### Calculated elastic constant C33, volume per atom and elastic constant C13 of crystals that contain yttrium

Listed: elastic constant C33, volume per atom and elastic constant C13 of 19 crystals that contain yttrium, computed with PET-MAD-S 1.6 in UPET.

\begin{tabular}{lrrrr}
\hline
crystal & structure & C33 (GPa) & volume per atom (Å³) & C13 (GPa) \\
\hline
Y2ScInN4 & I-4m2 & 322 & 13.4 & 109.2 \\
Y2ScInN4 & R-3m & 339 & 13.3 & 83.1 \\
Y3Al2InN6 & P3m1 & 204 & 15.1 & 111.4 \\
YZrHf2 & P-6m2 & 144 & 24.6 & 31.3 \\
Y2ScInN4 & R3m & 339 & 13.3 & 80.9 \\
Ca2Y2Bi2C & P-6m2 & 89 & 30.2 & 32.4 \\
YSc2N3 & P-3m1 & 382 & 12.4 & 72.6 \\
Y2GaInSe6 & P-3m1 & 83 & 28.9 & 39.1 \\
LuYAl4C4 & P4/m & 106 & 15.1 & 2.5 \\
Y4GaSb & R-3m & 78 & 30.1 & 41.3 \\
RbYCdN2 & P-4m2 & 58 & 23.7 & 11.0 \\
YNbSeN2 & P-6m2 & 245 & 15.7 & 90.2 \\
Sr2Y2P2C & P-6m2 & 93 & 27.2 & 25.0 \\
YSc2N3 & I4/mmm & 357 & 12.5 & 71.8 \\
Cs2YAgCl6 & P4/mmm & 30 & 32.0 & 7.2 \\
YAl4N5 & R-3m & 560 & 9.5 & 67.7 \\
YSc2AlN4 & R3m & 426 & 11.3 & 78.9 \\
LaYSi & I4/mmm & 119 & 27.8 & 45.8 \\
YAl4InN6 & P3m1 & 331 & 12.4 & 106.3 \\
\hline
\end{tabular}

The largest volume per atom is found for Cs2YAgCl6 (32.0 Å³), the smallest for YAl4N5 (9.5 Å³). A tendency is seen: as the volume per atom rises, the elastic constant C33 mostly falls. The trend is not followed by Ca2Y2Bi2C and RbYCdN2. The volume per atom of Ca2Y2Bi2C is larger (30.2 Å³, against 23.7 Å³ for RbYCdN2), while the elastic constant C33 of Ca2Y2Bi2C, at 89 GPa, is higher than the 58 GPa of RbYCdN2. Averaged over the 11 crystals that contain nitrogen, the volume per atom is 13.9 Å³. Over the remaining crystals it is 27.0 Å³.